The table lists the maximum zone-centre phonon frequency without LO shift and volume per atom of 17 crystals that contain indium. All values were calculated with PBE+D3(BJ) in VASP 6.6.1.

```
crystal        structure  max. phonon at Γ, no LO shift (cm⁻¹)  volume per atom (Å³)
In2IBrO2            P4mm                                 559.8                  21.0
AlInS3                Cm                                 425.9                  20.7
TaInCl8               P2                                 400.6                  27.8
AlInSe3               Cm                                 362.0                  23.9
GaInS2             P-6m2                                 332.2                  23.8
LiInPCl              R3m                                 322.5                  22.2
Ga3InSe2S2          P3m1                                 317.1                  24.2
GaInSeS             P3m1                                 306.0                  25.4
AlInTe3               Cm                                 296.4                  29.0
Ga3InSe4            P3m1                                 295.5                  25.7
Ga3InTe4            P3m1                                 275.2                  31.1
GaInTe2            P-6m2                                 271.0                  32.3
GaIn3TeSe3          P3m1                                 247.0                  29.5
InTeCl            P6_3mc                                 209.1                  30.5
In2SbI            P6_3mc                                 181.3                  40.1
InSb         zinc blende                                 173.1                  35.0
KInSn       half-Heusler                                 166.0                  32.9
```

- The maximum zone-centre phonon frequency without LO shift is highest for In2IBrO2, at 559.8 cm⁻¹. It is lowest for KInSn, at 166.0 cm⁻¹.
- The volume per atom and the maximum zone-centre phonon frequency without LO shift tend to move in opposite directions. A larger volume per atom usually goes with a lower maximum zone-centre phonon frequency without LO shift.
- TaInCl8 and LiInPCl break the pattern. The volume per atom is 27.8 Å³ for TaInCl8 and 22.2 Å³ for LiInPCl. The maximum zone-centre phonon frequency without LO shift is 400.6 cm⁻¹ for TaInCl8 and 322.5 cm⁻¹ for LiInPCl, so that of TaInCl8 is higher.
- Along AlInS3 425.9 cm⁻¹, AlInSe3 362.0 cm⁻¹, AlInTe3 296.4 cm⁻¹, only one element is replaced, each time by the next one down its group. Each step lowers the maximum zone-centre phonon frequency without LO shift.